For 15 crystals that contain boron, we calculated the effective hole mass and band gap with LAK, using VASP 6.6.1. The results are collected in the table below. Before these calculations, the structures had been relaxed with r2SCAN.

| crystal | hole mass (mₑ) | band gap (eV) |
|---|---|---|
| AlGaB2N4 (R3m) | 0.654 | 3.7 |
| Sc2Al3B3N8 (Pm) | 1.377 | 2.8 |
| Al3In2B3N8 (Pm) | 0.672 | 2.7 |
| AlIn2BN4 (I-4) | 1.144 | 2.1 |
| Y2Al3B3N8 (Pm) | 1.518 | 2.0 |
| ScB4N5 (R3m) | 0.701 | 1.7 |
| Ga2InBN4 (P3m1) | 0.552 | 1.5 |
| AlGa2BP4 (Cm) | 0.291 | 1.5 |
| B4PN3 (Cm) | 0.312 | 1.5 |
| Al2B3P2N3 (Cm) | 0.444 | 1.4 |
| GaBP2 (R3m) | 0.277 | 1.1 |
| AlGa2BAs4 (Cm) | 0.198 | 1.0 |
| Al2InBP4 (Cm) | 0.430 | 1.0 |
| BSi2As (I-42d) | 0.261 | 0.6 |
| Al2InBAs4 (Cm) | 0.267 | 0.5 |

In most cases, the crystal with the larger band gap also has the larger effective hole mass. Compare AlGaB2N4 and Y2Al3B3N8: AlGaB2N4 has a larger band gap, 3.7 eV against 2.0 eV, and still its effective hole mass of 0.654 mₑ is smaller than the 1.518 mₑ of Y2Al3B3N8. The effective hole mass ranges from 0.198 mₑ for AlGa2BAs4 to 1.518 mₑ for Y2Al3B3N8. The 9 crystals that contain nitrogen have a mean effective hole mass of 0.819 mₑ, the others one of 0.287 mₑ.